# Screening results: maximum atomic spin moment and maximum gap near the Fermi level for bismuth-doped crystals

Here are 10 bismuth-doped crystals with their maximum atomic spin moment and maximum gap near the Fermi level. Every value was computed with r2SCAN, and the runs were done in VASP. Structural relaxation was done in a separate step with PBEsol, ahead of these calculations.

| crystal | crystal structure | defect | max. spin moment of an atom (μB) | max. gap near the Fermi level (eV) |
|---|---|---|---|---|
| TiMnO3 | R3c | Bi-doped, cell of 40 atoms | 4.39 | 1.0 |
| Cd2TeSe | R3m | Bi-doped, cell of 28 atoms | 0.38 | 0.3 |
| Y2Si2O7 | C2/m | Bi-doped, cell of 33 atoms | 0.33 | 3.0 |
| Sr3HfTi2O9 | Cmmm | Bi-doped, cell of 30 atoms | 0.20 | 1.2 |
| CdTe | zinc blende | Bi-doped, cell of 32 atoms | 0.18 | 0.9 |
| CsMnSb | P4/nmm | Bi-doped, cell of 24 atoms | 4.13 | 1.0 |
| PbI2 | – | Bi-doped, sheet, cell of 36 atoms | 0.40 | 2.5 |
| Mg2SiGeN4 | Pc | Bi-doped, cell of 32 atoms | 0.22 | 1.6 |
| TiSiO4 | F-43m | Bi-doped, cell of 24 atoms | 0.18 | 3.0 |
| HfSiGeSnO8 | Imm2 | Bi-doped, cell of 48 atoms | 0.15 | 1.3 |

The 4 crystals that contain silicon have a mean maximum gap near the Fermi level of 2.2 eV, compared with 1.1 eV for the rest. The maximum atomic spin moment does not follow the maximum gap near the Fermi level in any obvious way here.